# Results for change in volume per atom and substitution energy of indium-doped crystals

The following table gives the calculated change in volume per atom and substitution energy of 11 indium-doped crystals. The calculations were carried out with PBEsol in GPAW.

\begin{tabular}{lrrrr}
\hline
crystal & crystal structure & defect & change in volume (\%) & substitution energy (eV) \\
\hline
CaLiP & P-62m & In-doped, cell of 27 atoms & 2.6 & 2.128 \\
Ge6SnC & P3m1 & In-doped, cell of 32 atoms & -0.2 & -0.072 \\
Ga3AlAs4 & Pmm2 & In-doped, cell of 32 atoms & 1.3 & 0.306 \\
GeTe & Cm & In-doped, −1.5\% biaxial strain in the (11-20) plane, cell of 32 atoms & 0.4 & -0.102 \\
SnF2 & P4\_12\_12 & In-doped, cell of 24 atoms & -1.5 & 1.103 \\
GeSn & zinc blende & In-doped, cell of 32 atoms & -0.2 & 0.251 \\
Cu2HgSiSe4 & I-4 & In-doped, cell of 32 atoms & 1.9 & -0.075 \\
PbF2 & Pnma & In-doped, cell of 24 atoms & -1.0 & 1.238 \\
SnSeS & I4\_1md & In-doped, cell of 24 atoms & -0.6 & 0.506 \\
Zn2TeSe & R3m & In-doped, cell of 28 atoms & 3.0 & 1.408 \\
Si7Ge9 & P3m1 & In-doped, cell of 48 atoms & 0.9 & 0.870 \\
\hline
\end{tabular}

Among the crystals listed, In-doped Zn2TeSe has the largest change in volume per atom, at 3.0 %, whereas the smallest change in volume per atom, -1.5 %, belongs to In-doped SnF2. For these crystals, knowledge of the change in volume per atom gives no clear indication of the substitution energy. When the 4 crystals that contain tin are taken separately, their changes in volume per atom average -0.6 %. The other crystals average 1.3 %.

All defects are taken to be neutral. Their energies are given for atoms exchanged with the pure elements.